The table below lists the volume per atom, formation energy and effective electron mass of 11 crystals of four elements, which I calculated with r2SCAN+D4 in the unnamed plane-wave code.

```
crystal     structure  volume per atom (Å³)  formation energy (eV/atom)  electron mass (mₑ)
Be2InCuS4       I-42m                 17.42                     -0.9513                 0.3
NaAl3Ag2O6       C2/m                 10.08                     -2.3189                 0.4
Bi2SI2O         P-4m2                 27.63                     -0.7240                 0.2
AlGa2InO6          Cm                 10.95                     -2.3361                 0.3
SiBPN4             R3                 11.65                     -0.9925                 1.6
LiH3Se3C       Pna2_1                 21.21                     -0.0742                 4.5
Al2Ga2SiO8       C2/m                 10.00                     -2.7469                 0.4
Bi8TeSe3O8       C2/m                 18.83                     -1.0651                 0.2
Na2TlAgO2        I4mm                 17.21                     -0.9294                 0.7
Rb2IBrO6          R3m                 18.12                     -0.9251                 0.6
Bi2SBr2O        P-4m2                 23.61                     -0.8515                 0.2
```

The formation energy ranges from -2.7469 eV/atom for Al2Ga2SiO8 up to -0.0742 eV/atom for LiH3Se3C. If I compare two crystals from the table, the one with the higher formation energy more often than not has the larger volume per atom. Compare Na2TlAgO2 and Bi8TeSe3O8. The formation energy is -0.9294 eV/atom for Na2TlAgO2 and -1.0651 eV/atom for Bi8TeSe3O8, the volume per atom 17.21 Å³ and 18.83 Å³. Here the crystal with the higher formation energy has the smaller volume per atom, contrary to the trend.